For 7 films that contain oxygen, the electron affinity and surface energy were computed with r2SCAN, using the unnamed code. The results are given in the table.

```
crystal         crystal structure    film  electron affinity (eV)  surface energy (J/m²)
ZrHfO4(100)                  P2_1   5.1 Å                   3.641                   1.68
LaInCu2O4(010)               C2/m   3.6 Å                   2.913                   0.68
ScVO4(001)                 I4_1/a   5.3 Å                   4.843                   0.66
ZrTiO4(100)                  Pmma   7.8 Å                   4.120                   0.85
MgZn2O3(010)                 Imm2   9.8 Å                   4.019                   1.17
SiGeO4(010)                P2_1/c   8.7 Å                   5.033                   1.22
SnSiO4(100)                   I-4  13.1 Å                   5.162                   0.82
```

For this set of crystals, the surface energy does not follow the electron affinity in any obvious way. The electron affinity ranges from 2.913 eV for LaInCu2O4(010) to 5.162 eV for SnSiO4(100).